We calculated the band gap and shear modulus of 11 crystals of space group P-4m2 with PBE as implemented in GPAW 26.7.0, and the table that follows reports the values obtained.

| crystal | band gap (eV) | shear modulus (GPa) |
|---|---|---|
| NaLi2AgS2 | 1.6 | 15.18 |
| Si7Ge | 0.5 | 60.51 |
| AlInP2 | 1.6 | 38.33 |
| GaInSb2 | 0.0 | 22.38 |
| GeSiC2 | 1.5 | 163.28 |
| SnC3 | 0.3 | 127.38 |
| HgCdSe2 | 0.0 | 14.33 |
| K3NaSe2 | 2.0 | 6.86 |
| Cd2TeSe | 0.4 | 14.36 |
| NaLi2AgSe2 | 1.2 | 13.86 |
| GePb3 | 0.0 | 9.58 |

The shear modulus spans a range from 6.86 GPa for K3NaSe2 up to 163.28 GPa for GeSiC2. Comparing the band gap with the shear modulus, we find no consistent pattern in these data. For the 4 crystals that contain selenium, the mean shear modulus is 12.35 GPa, and for all other crystals in the table it is 62.38 GPa.